Calculated shear modulus and longitudinal speed of sound, crystals of four elements

Runs in MACE with MACE-MPA-0 gave the shear modulus and longitudinal speed of sound of the 11 crystals of four elements listed in the table. The mean atomic mass in the table was not calculated in these runs. It follows from the formula.

| crystal | shear modulus (GPa) | mean atomic mass (u) | longitudinal speed of sound (km/s) |
|---|---|---|---|
| SiGeSn2O8 (P2/m) | 113 | 38.84 | 7.66 |
| FeNiPdPt (P4/mmm) | 89 | 104.01 | 5.03 |
| HfNbAl4C6 (C2/m) | 73 | 37.62 | 6.83 |
| KHf2BiO6 (Amm2) | 70 | 70.11 | 5.34 |
| MgGaInO4 (Imma) | 65 | 38.98 | 6.52 |
| Pd3Ru3Si2Ge (P-6) | 62 | 83.47 | 5.25 |
| Al3BP3N (Amm2) | 48 | 24.84 | 7.86 |
| InAuPd2Sn (P3m1) | 23 | 128.67 | 3.32 |
| Zn2BeHgTe4 (Pm) | 20 | 106.35 | 3.53 |
| Si2Ge3Pb2C (Pmm2) | 9 | 87.56 | 2.94 |
| ZrSnPb2Se6 (Cm) | 6 | 109.82 | 2.07 |

Crystals with a higher mean atomic mass mostly had a lower longitudinal speed of sound. Zn2BeHgTe4 and Si2Ge3Pb2C were one exception. Although Zn2BeHgTe4 had the higher mean atomic mass (106.35 u, against 87.56 u for Si2Ge3Pb2C), its longitudinal speed of sound of 3.53 km/s was higher than the 2.94 km/s of Si2Ge3Pb2C.